The table below lists the maximum shift of a host atom, defect formation energy and density of states near the Fermi level of 10 point defects in crystals that contain platinum, all calculated with r2SCAN in the unnamed code.

```
crystal     crystal structure                                                               defect  max. shift of a host atom (Å)  defect formation energy (eV)  DOS within 0.4 eV of the Fermi level (states/eV per atom)
MnPt7                   Fm-3m                                         Mn vacancy, cell of 31 atoms                          0.029                         2.364                                                       1.04
MgNbPt2                P4/mmm                                     H interstitial, cell of 33 atoms                          0.060                         0.317                                                       0.39
Pt4Os                    R-3m                         Pt vacancy (next to 12 Pt), cell of 34 atoms                          0.065                         0.909                                                       1.08
Fe2NiPt                  Cmmm                                         Pt vacancy, cell of 31 atoms                          0.101                         2.547                                                       0.65
ThPt2             cubic Laves                                         Pt vacancy, cell of 23 atoms                          0.116                         2.675                                                       0.75
NiPtSi2                    Pm                           Pt vacancy (site 3 of 3), cell of 23 atoms                          0.140                         2.131                                                       0.29
Zn3Al2Pt3                  Pm                           Pt vacancy (site 2 of 3), cell of 31 atoms                          0.189                         1.690                                                       0.27
PtSi                     Pnma  Pt vacancy, −2% biaxial strain in the (001) plane, cell of 31 atoms                          0.228                         1.283                                                       0.23
Ni3PtSi4                   Pm                                     C interstitial, cell of 33 atoms                          0.239                         2.816                                                       0.29
Pd2PtIrSi4                 Pm                                     O interstitial, cell of 33 atoms                          0.517                        -1.126                                                       0.19
```

Looking down the maximum shift of a host atom column, the largest value belongs to the O interstitial in Pd2PtIrSi4 (0.517 Å) and the smallest to the Mn vacancy in MnPt7 (0.029 Å). The density of states near the Fermi level and the maximum shift of a host atom mostly pull in opposite directions here: a higher density of states near the Fermi level usually comes with a smaller maximum shift of a host atom.

Not all crystals follow this pattern. The density of states near the Fermi level is higher for the Pt vacancy in ThPt2 (0.75 states/eV per atom) than for the H interstitial in MgNbPt2 (0.39 states/eV per atom), whereas the maximum shift of a host atom of the Pt vacancy in ThPt2 (0.116 Å) is larger than that of the H interstitial in MgNbPt2 (0.060 Å). On average, the maximum shift of a host atom is 0.281 Å for the 4 crystals that contain silicon and 0.093 Å for the rest. The defects are neutral, and their energies are given for atoms exchanged with the pure elements.